Density, density of states near the Fermi level and mean nearest-neighbour distance in a set of crystals of space group P3m1

Below are the density, density of states near the Fermi level and mean nearest-neighbour distance of 10 crystals of space group P3m1. They were calculated with LDA. The program was SIESTA 5.4.2. The mean atomic mass is not a result of the calculations. It follows from the formula of each crystal.

```
crystal,mean atomic mass (u),density (g/cm³),DOS within 0.2 eV of the Fermi level (states/eV per atom),mean nearest-neighbour distance (Å)
Ti2Se3S,60.8,5.1,0.29,2.49
WPbTe2S2,118.4,8.6,0.54,2.83
Ti3Ge2SnC2,53.9,5.3,0.50,2.20
Re2TeSe3,122.8,10.2,0.81,2.55
HfSnSO,86.3,8.2,0.66,2.46
Pd3TeSe5,93.5,7.8,0.42,2.55
TaWCN,97.7,15.7,0.10,2.18
Ga3AsPN,54.8,5.1,0.08,2.17
GaB2AsN2,32.4,5.3,0.04,1.77
Be2BiCl,65.6,5.5,0.13,2.28
```

The highest density of states near the Fermi level belongs to Re2TeSe3. The lowest density of states near the Fermi level belongs to GaB2AsN2. In most cases, the crystal with the larger mean nearest-neighbour distance also has the higher density of states near the Fermi level. Pd3TeSe5 and HfSnSO form an exception. Pd3TeSe5 has the larger mean nearest-neighbour distance of the two, with 2.55 Å against 2.46 Å. Its density of states near the Fermi level, however, is lower, with 0.42 states/eV per atom against 0.66 states/eV per atom. The 3 crystals that contain nitrogen have a mean density of states near the Fermi level of 0.07 states/eV per atom. The remaining crystals have a mean of 0.48 states/eV per atom. A calculated result does not prove that a crystal can be made. Some of these crystals exist only on paper.